Ionisation energy, electron affinity, minimum direct gap and surface energy of films with (001) faces that contain oxygen

The ionisation energy, electron affinity, minimum direct gap and surface energy listed here for 14 films with (001) faces that contain oxygen are calculated values (HSE06, the unnamed code).

```
crystal	crystal structure	film	ionisation energy (eV)	electron affinity (eV)	minimum direct gap (eV)	surface energy (J/m²)
SiO2(001)	rutile	9.4 Å	7.88	3.4	4.52	2.864
TaGaO4(001)	P2/c	9.9 Å	8.01	3.4	4.58	1.442
GaBiO3(001)	Pcca	14.9 Å	5.42	2.4	3.01	1.366
NbGaO4(001)	P2/c	7.4 Å	7.79	3.5	4.27	1.347
ZnGeO3(001)	Pnma	7.5 Å	8.07	4.9	3.18	1.213
LaBiO4(001)	C2/c	4.1 Å	6.77	4.2	2.57	0.645
Bi2SO2(001)	Pnnm	9.5 Å	5.14	3.9	1.35	0.609
Li2O(001)	Pnma	8.7 Å	4.68	0.9	3.83	0.605
Sr3SiO(001)	Pnma	14.1 Å	1.88	1.5	0.42	0.600
ZnMoO4(001)	P2/c	9.7 Å	8.93	4.2	4.80	0.545
ScVO4(001)	I4_1/a	7.9 Å	8.90	4.9	4.14	0.524
BaMoO4(001)	I4_1/a	9.5 Å	8.01	2.4	5.63	0.356
Ag2SeO4(001)	Fddd	12.5 Å	7.45	4.9	2.61	0.284
Ag2SO3(001)	P2_1/c	9.4 Å	6.68	2.9	4.33	0.212
```

Of all entries, ZnMoO4(001) reaches the highest ionisation energy, 8.93 eV, while Sr3SiO(001) has the lowest ionisation energy, 1.88 eV. On the whole, the minimum direct gap is larger for crystals whose ionisation energy is higher. Not every pair fits. Although the ionisation energy of ZnGeO3(001) is higher than that of Ag2SO3(001) (8.07 eV, 6.68 eV), its minimum direct gap, 3.18 eV, is smaller than the 4.33 eV of Ag2SO3(001). For ZnGeO3(001), the ionisation energy is 8.07 eV and the minimum direct gap is 3.18 eV. For BaMoO4(001), they are 8.01 eV and 5.63 eV. The ionisation energies nearly agree, while the minimum direct gaps do not.